**Density and volume per atom of crystals that contain platinum**

For 12 crystals that contain platinum, the table reports the density and volume per atom, computed at the r2SCAN+D3(BJ)-ATM level in the unnamed plane-wave code.

```
crystal	structure	density (g/cm³)	volume per atom (Å³)
Cs2PtBr6	Fm-3m	5.1	33.8
ZrPtSe2S2	P2/m	6.2	22.6
HfPtSe2S2	P2/m	7.3	22.6
PtS2	CdI2 type	7.6	19.0
PtTeSe	P3m1	9.8	22.8
Al3Pt2	P-3m1	9.9	15.8
MgTiPt2	P4/mmm	12.5	15.3
Pt2Si	I4/mmm	15.1	15.3
Pt8Si3Ge	P4/mmm	15.2	15.6
Pt4SiGe	Cmmm	15.3	15.9
PdPt	P4/mmm	16.7	15.0
PdPt2	I4/mmm	18.3	15.0
```

The density ranges from 5.1 g/cm³ for Cs2PtBr6 to 18.3 g/cm³ for PdPt2. Across the table, the density mostly falls as the volume per atom rises, though not in every case. One case that departs from this is Pt4SiGe, whose volume per atom of 15.9 Å³ exceeds the 15.3 Å³ of MgTiPt2, while its density of 15.3 g/cm³ is higher than the 12.5 g/cm³ of MgTiPt2. That Pt4SiGe is denser than MgTiPt2 while having more volume per atom is explained by the mass of its atoms. On average they weigh 146.84 u, against 115.58 u in MgTiPt2.